## Band gap and mean nearest-neighbour distance of crystals that contain nitrogen

The table holds 10 crystals that contain nitrogen. It lists their band gap and mean nearest-neighbour distance. SIESTA 5.4.2 was used to compute these with LDA.

\begin{tabular}{lrrr}
\hline
crystal & structure & band gap (eV) & mean nearest-neighbour distance (Å) \\
\hline
AlN & rock salt & 4.6 & 2.008 \\
ZnCdC2N4 & R-3m & 2.1 & 1.496 \\
BN & NiAs type & 1.8 & 1.741 \\
Y3Sc2Ga3N8 & Cm & 1.4 & 2.039 \\
Y2AlInN4 & P3m1 & 1.3 & 2.075 \\
AlIn2N3 & Cc & 1.0 & 1.968 \\
ZnSnN2 & Pna2\_1 & 0.4 & 2.026 \\
ZrRuN2 & C2/m & 0.3 & 2.129 \\
GaIn2N3 & P-3m1 & 0.3 & 2.226 \\
Zr2Hf2N3 & R3m & 0.0 & 2.231 \\
\hline
\end{tabular}

Of all crystals here, AlN has the largest band gap. Its value is 4.6 eV. The smallest band gap is that of Zr2Hf2N3, at 0.0 eV. Crystals with a larger mean nearest-neighbour distance mostly have a smaller band gap. This is a tendency, not a strict rule. An exception: AlN has a mean nearest-neighbour distance of 2.008 Å, above the 1.741 Å of BN. Its band gap, 4.6 eV, is larger than the 1.8 eV of BN. Compare AlN with ZnSnN2. Their mean nearest-neighbour distances are close, 2.008 Å and 2.026 Å. Their band gaps are not, 4.6 eV and 0.4 eV. The mean band gap is 2.3 eV for the 3 crystals that contain aluminium. It is 0.9 eV for the others. LDA usually gives band gaps below the measured values.